Calculations with PET-OMat-S in UPET were carried out for 13 crystals that contain copper, and the resulting elastic constant C12 and volume per atom are collected in the table.

<table>
<tr><th>crystal</th><th>structure</th><th>C12 (GPa)</th><th>volume per atom (Å³)</th></tr>
<tr><td>CoNi2Cu</td><td>P3m1</td><td>149.4</td><td>11.047</td></tr>
<tr><td>ZnNiCuPd</td><td>F-43m</td><td>144.6</td><td>12.864</td></tr>
<tr><td>AlCoCuPt</td><td>P4mm</td><td>144.1</td><td>12.931</td></tr>
<tr><td>NiCuAuSn</td><td>F-43m</td><td>123.8</td><td>15.772</td></tr>
<tr><td>Cu3Ag</td><td>Cu3Au type</td><td>110.0</td><td>13.313</td></tr>
<tr><td>AlNiCu</td><td>P3m1</td><td>98.8</td><td>12.439</td></tr>
<tr><td>CuIrSbAs</td><td>P3m1</td><td>86.6</td><td>18.560</td></tr>
<tr><td>CuAuAs</td><td>P4/nmm</td><td>83.8</td><td>17.239</td></tr>
<tr><td>Ni3CuAu2Sn6</td><td>P-3m1</td><td>74.1</td><td>19.490</td></tr>
<tr><td>CoCu5Sn6</td><td>P-3m1</td><td>72.7</td><td>18.928</td></tr>
<tr><td>CuF</td><td>zinc blende</td><td>68.2</td><td>14.283</td></tr>
<tr><td>InCu2Sb</td><td>P4/mmm</td><td>67.2</td><td>18.610</td></tr>
<tr><td>Cu3SbTe4</td><td>Pm-3m</td><td>32.5</td><td>23.819</td></tr>
</table>

Volume per atom and elastic constant C12 run roughly against each other: the crystals with a larger volume per atom mostly have a lower elastic constant C12. A counterexample is given by CuIrSbAs and CuF. Although CuIrSbAs has the larger volume per atom (18.560 Å³ against 14.283 Å³), a higher elastic constant C12 is obtained for it (86.6 GPa against 68.2 GPa). Averaged over the 3 crystals that contain antimony, the volume per atom comes to 20.330 Å³, while the other crystals give a mean of 14.831 Å³.